# Calculated band gap, mean nearest-neighbour distance and density for crystals that contain gallium

This table records the band gap, mean nearest-neighbour distance and density obtained for 8 crystals that contain gallium. All values were calculated with r2SCAN in the unnamed code.

```
crystal     structure  band gap (eV)  mean nearest-neighbour distance (Å)  density (g/cm³)
GaAg          WC type            0.0                                2.795              8.7
AlGaAu2S4         I-4            0.8                                2.331              6.1
SrZn3Ga          I4mm            0.0                                2.721              5.8
GaB5Sb3As3         Cm            0.0                                2.168              5.7
LiGaSb       P6_3/mmc            0.0                                2.881              5.3
Sc3GaN4        I4/mmm            1.0                                2.198              4.9
Ga3AlAs4        P-43m            1.3                                2.454              4.9
VGa3O7            R3m            3.7                                1.795              4.7
```

Crystals with a higher density mostly had a smaller band gap. AlGaAu2S4 was an exception when compared with LiGaSb. Its density was higher, 6.1 g/cm³ against 5.3 g/cm³, and yet its band gap was larger, 0.8 eV against 0.0 eV.